Point defects in crystals that contain nitrogen: change in volume per atom and distance to the site's neighbours

Here we compare 8 point defects in crystals that contain nitrogen. For each, the table gives the change in volume per atom and distance to the site's neighbours. These were calculated with SevenNet-l3i5, using SevenNet.

```
crystal  crystal structure                      defect  change in volume (%)  mean distance to neighbours (Å)
YSc2N3              I4/mmm  Mg-doped, cell of 30 atoms                 -0.45                             2.38
Ge3N4                I-43d                    8.33% Bi                  4.18                             2.18
TaN              NiAs type   O-doped, cell of 36 atoms                 -0.11                             2.27
Si5GeN8                 Pm                     6.25% O                  0.19                             1.86
Ta6CN2               P-31m   F-doped, cell of 27 atoms                  1.11                             2.29
Ba3N              P6_3/mcm                    5.56% Ca                 -1.43                             2.30
HfTi2N3              P-3m1                    16.7% Zr                  0.17                             2.26
Ti7CN6                R-3m                    4.76% Zr                  1.34                             2.21
```

A larger change in volume per atom usually means a smaller distance to the site's neighbours in this table. The link is a tendency, not an exact one. F-doped Ta6CN2 and HfTi2N3 with 16.7% Zr do not fit the tendency. F-doped Ta6CN2 has a larger change in volume per atom (1.11 %, against 0.17 % for HfTi2N3 with 16.7% Zr). Its distance to the site's neighbours is larger all the same (2.29 Å, against 2.26 Å). The largest change in volume per atom in the table is that of Ge3N4 with 8.33% Bi. The smallest is that of Ba3N with 5.56% Ca.